## Crystals of space group Cm: effective electron mass and minimum direct gap

This page collects calculated effective electron mass and minimum direct gap for 11 crystals of space group Cm. The calculations used PBE+D3(BJ) in VASP. Note on the mass column: these values come from the formulas, not from the calculations.

```
crystal,mean atomic mass (u),electron mass (mₑ),minimum direct gap (eV)
AlCuI3Br,92,0.65,0.91
Hf2Sn2Se5S3,90,0.55,0.97
Zr4Se3S5,64,0.51,0.61
MgSnO2,44,0.45,2.39
Sn5SeS9,64,0.37,1.13
Al4Te2SeS,59,0.34,1.16
AlInSe2,75,0.33,1.22
YBi2SbS6,82,0.32,1.15
Bi2Sb2Te2SeS3,109,0.16,0.54
Ga7InSe4S4,65,0.15,1.07
In8Se7S,94,0.07,0.33
```

Where the mean atomic mass is higher, the minimum direct gap is usually smaller. Compare YBi2SbS6 (mean atomic mass 82 u, minimum direct gap 1.15 eV) with Zr4Se3S5 (mean atomic mass 64 u, minimum direct gap 0.61 eV). Here the crystal with the higher mean atomic mass has the larger minimum direct gap. AlInSe2 and Sn5SeS9 are another exception. AlInSe2 has the higher mean atomic mass, with 75 u against 64 u. Yet its minimum direct gap is larger, with 1.22 eV against 1.13 eV.